The following table brings together 17 crystals that contain beryllium, with transverse speed of sound, mean nearest-neighbour distance and elastic constant C12 for each, as calculated with PBE in the program VASP.

```json
[
  {"crystal": "MgBe3O4", "structure": "I-42m", "transverse speed of sound (km/s)": 5.81, "mean nearest-neighbour distance (Å)": 1.71, "C12 (GPa)": 130},
  {"crystal": "ZnBe5", "structure": "P6/mmm", "transverse speed of sound (km/s)": 5.42, "mean nearest-neighbour distance (Å)": 2.20, "C12 (GPa)": 71},
  {"crystal": "Be5Pd", "structure": "F-43m", "transverse speed of sound (km/s)": 5.23, "mean nearest-neighbour distance (Å)": 2.24, "C12 (GPa)": 54},
  {"crystal": "Be5Pt", "structure": "F-43m", "transverse speed of sound (km/s)": 4.62, "mean nearest-neighbour distance (Å)": 2.23, "C12 (GPa)": 55},
  {"crystal": "BeCo", "structure": "CsCl type", "transverse speed of sound (km/s)": 4.29, "mean nearest-neighbour distance (Å)": 2.24, "C12 (GPa)": 140},
  {"crystal": "Be5Au", "structure": "F-43m", "transverse speed of sound (km/s)": 4.11, "mean nearest-neighbour distance (Å)": 2.28, "C12 (GPa)": 54},
  {"crystal": "BeCdSi2P4", "structure": "I-4", "transverse speed of sound (km/s)": 3.98, "mean nearest-neighbour distance (Å)": 2.28, "C12 (GPa)": 56},
  {"crystal": "BeNi", "structure": "CsCl type", "transverse speed of sound (km/s)": 3.81, "mean nearest-neighbour distance (Å)": 2.26, "C12 (GPa)": 149},
  {"crystal": "BeSiAs2", "structure": "I-42d", "transverse speed of sound (km/s)": 3.79, "mean nearest-neighbour distance (Å)": 2.30, "C12 (GPa)": 48},
  {"crystal": "BeGeAs2", "structure": "I-42d", "transverse speed of sound (km/s)": 3.31, "mean nearest-neighbour distance (Å)": 2.32, "C12 (GPa)": 45},
  {"crystal": "BeTe", "structure": "zinc blende", "transverse speed of sound (km/s)": 2.84, "mean nearest-neighbour distance (Å)": 2.45, "C12 (GPa)": 37},
  {"crystal": "BePd", "structure": "CsCl type", "transverse speed of sound (km/s)": 2.77, "mean nearest-neighbour distance (Å)": 2.45, "C12 (GPa)": 144},
  {"crystal": "Zn2BeHgS4", "structure": "P3m1", "transverse speed of sound (km/s)": 2.46, "mean nearest-neighbour distance (Å)": 2.29, "C12 (GPa)": 47},
  {"crystal": "BeCdSeS", "structure": "P3m1", "transverse speed of sound (km/s)": 2.25, "mean nearest-neighbour distance (Å)": 2.31, "C12 (GPa)": 42},
  {"crystal": "BeHgS2", "structure": "R3m", "transverse speed of sound (km/s)": 2.19, "mean nearest-neighbour distance (Å)": 2.21, "C12 (GPa)": 40},
  {"crystal": "Be2HgTe2Se", "structure": "I-4m2", "transverse speed of sound (km/s)": 2.10, "mean nearest-neighbour distance (Å)": 2.47, "C12 (GPa)": 23},
  {"crystal": "Mg2BeCd2Te5", "structure": "R3m", "transverse speed of sound (km/s)": 1.73, "mean nearest-neighbour distance (Å)": 2.72, "C12 (GPa)": 27}
]
```

Mg2BeCd2Te5 has the lowest transverse speed of sound in the table (1.73 km/s), and MgBe3O4 the highest (5.81 km/s). In most cases, the crystals with the larger mean nearest-neighbour distance turn out to be the ones with the lower transverse speed of sound.

Not every crystal follows suit. Although BeSiAs2 exceeds BeHgS2 in mean nearest-neighbour distance, with 2.30 Å against 2.21 Å, its transverse speed of sound of 3.79 km/s is higher than that of BeHgS2, which is 2.19 km/s. A mean transverse speed of sound of 2.22 km/s for the 3 crystals that contain tellurium stands against 3.86 km/s for all the others.